# Crystals that contain arsenic: minimum direct gaps

I ran HSE06 calculations in the unnamed code for 8 crystals that contain arsenic, and the table collects the resulting minimum direct gaps. All structures were first relaxed with r2SCAN, and the calculations start from those. The mean atomic mass in the table follows from the formula alone, not from any calculation.

```
crystal,structure,mean atomic mass (u),minimum direct gap (eV)
Ga7As5P2,R3m,66,1.6
Ga6As5P,Cm,69,1.6
In7As5P2,R3m,89,0.6
Al7As5P2,R3m,45,3.0
LaAs2,P2_1/c,96,1.2
AlBAs2,R3m,47,1.4
GaIn5AsP5,Pmm2,73,1.2
AuSnAs,C2,130,0.9
```

Of all the crystals in the table, Al7As5P2 has the largest minimum direct gap, 3.0 eV. The smallest minimum direct gap, 0.6 eV, belongs to In7As5P2. I see a general tendency for the minimum direct gap to be smaller when the mean atomic mass is higher. It is a tendency, not a law. Ga6As5P and AlBAs2 break the pattern. With 69 u, Ga6As5P has the higher mean atomic mass (against 47 u for AlBAs2), while its minimum direct gap of 1.6 eV is larger than the 1.4 eV of AlBAs2.